## Density, c-axis product of resistivity and mean free path and c-axis Drude plasma energy computed for a set of crystals of space group I4/mmm

Below are calculated density, c-axis product of resistivity and mean free path and c-axis Drude plasma energy for 12 crystals of space group I4/mmm. The method throughout is PBEsol, and the code is the unnamed code. The mean atomic mass is not a calculated result. It follows directly from the formula.

\begin{tabular}{lrrrr}
\hline
crystal & density (g/cm³) & c-axis product of resistivity and mean free path (×10⁻¹⁶ Ω m²) & mean atomic mass (u) & c-axis Drude plasma energy (eV) \\
\hline
Li2PdH2 & 4.245 & 329.21 & 24 & 1.08 \\
HfCu2Si2 & 8.665 & 25.71 & 72 & 3.06 \\
MoGe2 & 9.001 & 22.06 & 80 & 3.08 \\
YNi2B2C & 6.292 & 12.24 & 40 & 4.17 \\
VNi3 & 8.756 & 11.23 & 57 & 3.87 \\
Au3Pd & 17.732 & 9.91 & 174 & 7.24 \\
Ti2Ag & 6.789 & 9.90 & 68 & 4.55 \\
CaPd2P2 & 6.426 & 9.38 & 63 & 6.15 \\
InPd3 & 11.519 & 9.06 & 109 & 6.30 \\
NiCu3 & 9.392 & 7.30 & 62 & 6.49 \\
Nb2W & 12.175 & 6.87 & 123 & 7.04 \\
HfNb2CN2 & 10.159 & 6.51 & 67 & 7.97 \\
\hline
\end{tabular}

The mean atomic mass and the density mostly rise together here, with a few crystals out of step. Take HfCu2Si2 (mean atomic mass 72 u, density 8.665 g/cm³) and NiCu3 (mean atomic mass 62 u, density 9.392 g/cm³). The first has the higher mean atomic mass, but its density is lower, which goes against the trend. The lower density of HfCu2Si2 compared with NiCu3, despite its heavier atoms, comes from the room they take up: 13.9 Å³ per atom against 11.0 Å³. Density is the mean atomic mass divided by the volume per atom, so nothing else is needed to explain it. A further exception comes from comparing MoGe2 with HfNb2CN2. For mean atomic mass, MoGe2 reaches 80 u and HfNb2CN2 reaches 67 u, so the mean atomic mass of MoGe2 is higher. Even so, the density of MoGe2 (9.001 g/cm³) is lower than that of HfNb2CN2 (10.159 g/cm³). Although the atoms of MoGe2 are heavier, it is the less dense of the two because they take up more room, with a volume per atom of 14.8 Å³ against 11.0 Å³ for HfNb2CN2. Density is the mean atomic mass divided by the volume per atom, so this fully accounts for it. Of all the entries, Au3Pd has the highest density, at 17.732 g/cm³, and Li2PdH2 has the lowest, at 4.245 g/cm³.